Transverse speed of sound and shear modulus of crystals of four elements

Calculated values of the transverse speed of sound and shear modulus are reported for 7 crystals of four elements. UPET 0.3.1 was used throughout, with PET-OMAD-S as the method.

```
crystal,structure,transverse speed of sound (km/s),shear modulus (GPa)
Sc3Al2InN6,P1,4.82,118.63
TaInSe2S2,P2_1/c,2.43,39.98
LaYPt4Si4,Cmmm,1.74,31.30
BaSrLi2P2,Imm2,2.92,30.53
Al2In2As3P,Pmm2,2.55,29.59
AlGaCu10Hg4,Cmmm,1.56,27.90
ZnCdHgSe3,Cm,1.68,18.33
```

The highest transverse speed of sound in the table is found for Sc3Al2InN6 (4.82 km/s), and the lowest for AlGaCu10Hg4 (1.56 km/s). On the whole, crystals with a higher shear modulus are found to have a higher transverse speed of sound. Contrary to this tendency, TaInSe2S2 has a higher shear modulus than BaSrLi2P2 (39.98 GPa against 30.53 GPa), while its transverse speed of sound is lower (2.43 km/s against 2.92 km/s). When the crystals are grouped, the 3 that contain indium show a mean transverse speed of sound of 3.27 km/s, while the remainder show 1.98 km/s.